Work function and density of states near the Fermi level across films that contain copper

Ran 18 films that contain copper in the unnamed plane-wave code with HSE06. The table lists the resulting work function and density of states near the Fermi level. Structures were relaxed beforehand with a different method, r2SCAN.

```
crystal          crystal structure    film  work function (eV)  DOS within 0.2 eV of the Fermi level (states/eV per atom)
Ca2CuO3(100)                  Immm   6.5 Å                 2.8                                                        0.2
Sr2FeCuSO3(100)             P4/nmm   3.8 Å                 3.0                                                        0.2
Nb2Al3Cu(10-10)           P6_3/mmc  13.3 Å                 4.2                                                        0.3
YCu2Si2(100)                I4/mmm   5.9 Å                 4.2                                                        0.4
Cu2Sn3(0001)              P6_3/mmc  12.6 Å                 4.2                                                        0.4
Ni2Cu7(10-10)                P-31m  11.2 Å                 4.3                                                        0.4
ZnGaCuIr(100)                I-4m2   9.5 Å                 4.4                                                        0.2
V3Cu2(001)                  I4/mmm  20.6 Å                 4.5                                                        0.6
Cu3Sn(001)                    Pmmn  14.3 Å                 4.5                                                        0.3
TiAlCu2(110)               Heusler   6.3 Å                 4.6                                                        0.6
Cu3Ge(0001)               P6_3/mmc  12.5 Å                 4.7                                                        0.2
Cu2GeTe3(010)                 Imm2  12.6 Å                 4.7                                                        0.1
Al3CuRu2(110)               P4/mmm   8.6 Å                 4.7                                                        0.3
Al4Ni5Cu(110)               P4/mmm   6.1 Å                 4.8                                                        0.4
AlCu3Pt4(100)               I4/mmm   9.9 Å                 5.0                                                        0.3
MgCu4P2(001)              P4_2/mnm   9.3 Å                 5.1                                                        0.1
Cu2SnTe3(100)                 Imm2   8.6 Å                 5.3                                                        0.3
Cu2PS4(100)                  I-42m  13.3 Å                 6.4                                                        0.6
```

For work function, Cu2PS4(100) is at the top with 6.4 eV and Ca2CuO3(100) at the bottom with 2.8 eV. Checked work function against density of states near the Fermi level. No clear relation in this set.